Lattice parameter a and minimum optical phonon frequency calculated for crystals of space group R3 that contain oxygen

Listed below are 10 crystals of space group R3 that contain oxygen together with their lattice parameter a and minimum optical phonon frequency. Each value comes from a calculation with SevenNet-0 in SevenNet 0.13.0.

| crystal | a (Å) | min. optical phonon at Γ (cm⁻¹) |
|---|---|---|
| TiFe2BiO6 | 5.34 | 102.61 |
| LuSc3Al2Ga2O12 | 5.20 | 114.20 |
| KLiTaNbO6 | 5.64 | 38.08 |
| LiInSn2O6 | 5.41 | 130.76 |
| LiSn2BiO6 | 5.63 | 116.08 |
| NaLiTaNbO6 | 5.41 | 116.15 |
| NbAgWO6 | 5.54 | 30.67 |
| HfCd2SnO6 | 5.60 | 77.73 |
| LuScAlInO6 | 5.38 | 105.32 |
| NaNb2HO6 | 5.36 | -1548.58 |

At the upper end of the lattice parameter a values is KLiTaNbO6, with 5.64 Å. At the lower end is LuSc3Al2Ga2O12, with 5.20 Å. Knowing the lattice parameter a of a crystal in this table says little about its minimum optical phonon frequency. Taking the 3 crystals that contain tin as one group, their mean lattice parameter a is 5.55 Å. The remaining crystals have a mean of 5.41 Å. A negative entry among the phonon frequencies should be read as an imaginary frequency. It indicates that the structure is not stable in this form.